On the defect formation energy, outward shift of the neighbours and maximum shift of a host atom of silicon vacancies

The table lists the defect formation energy, outward shift of the neighbours and maximum shift of a host atom of 9 silicon vacancies, calculated with r2SCAN in VASP 6.6.1.

```
crystal     crystal structure                                                           defect  defect formation energy (eV)  mean outward shift of neighbours (Å)  max. shift of a host atom (Å)
Si5Ge4Sn3                P3m1                       Si vacancy (site 2 of 5), cell of 35 atoms                           1.5                                  -0.5                          2.142
Si3SnO8                    C2                       Si vacancy (site 1 of 2), cell of 23 atoms                          16.6                                  -0.2                          0.591
Si9Sn                      Cm                       Si vacancy (site 8 of 9), cell of 29 atoms                           4.0                                  -0.1                          0.141
Ti3IrSi4                   Pm                       Si vacancy (site 4 of 4), cell of 31 atoms                           1.6                                   0.0                          0.195
Mg2Si            antifluorite                                     Si vacancy, cell of 47 atoms                           2.9                                   0.0                          0.030
W3MoSi6Ge2                 Pm  Si vacancy (next to 4 Ge, 1 Mo, 1 Si and 4 W), cell of 23 atoms                           2.2                                   0.0                          0.164
BaSi2                  P4_332                                     Si vacancy, cell of 23 atoms                           1.0                                   0.1                          0.514
SiC                      P3m1                       Si vacancy (site 1 of 3), cell of 23 atoms                           4.4                                   0.3                          0.288
TaSiC2                   P3m1                                     Si vacancy, cell of 35 atoms                           3.0                                   0.4                          0.418
```

With 16.6 eV, the Si vacancy in Si3SnO8 has the highest defect formation energy of all, while the defect formation energy of the Si vacancy in BaSi2, 1.0 eV, is the lowest in the table. The table shows no clear relation between maximum shift of a host atom and defect formation energy. The defect energies apply to neutral defects, with atoms exchanged with the pure elements.